**Crystals of space group I4/mmm: computed minimum direct gap, c-axis phonon-limited hole mobility at 300 K and basal-plane phonon-limited electron mobility at 300 K**

For 6 crystals of space group I4/mmm, the minimum direct gap, c-axis phonon-limited hole mobility at 300 K and basal-plane phonon-limited electron mobility at 300 K were calculated with r2SCAN using VASP, and the results are collected in the following table. The mobility also draws on other calculations: HSE06 bands from VASP, and GGA electron–phonon couplings from Quantum ESPRESSO.

| crystal | minimum direct gap (eV) | c-axis phonon-limited hole mobility at 300 K (cm²/(V s)) | basal-plane phonon-limited electron mobility at 300 K (cm²/(V s)) |
|---|---|---|---|
| Hf2N2O | 2.70 | 0.4 | 272 |
| Zr2N2O | 2.38 | 0.8 | 283 |
| BaMg2P2 | 1.64 | 48.2 | 98 |
| BaMg2As2 | 1.44 | 52.1 | 119 |
| BaMg2Sb2 | 1.01 | 66.6 | 110 |
| Si | 0.60 | 516.8 | 1629 |

Si has the highest basal-plane phonon-limited electron mobility at 300 K in the table, 1629 cm²/(V s), and BaMg2P2 the lowest basal-plane phonon-limited electron mobility at 300 K, 98 cm²/(V s). Within this set, the basal-plane phonon-limited electron mobility at 300 K and the c-axis phonon-limited hole mobility at 300 K do not follow each other in any clear way. A mean basal-plane phonon-limited electron mobility at 300 K of 109 cm²/(V s) is found for the 3 crystals that contain magnesium, compared with 728 cm²/(V s) for the others.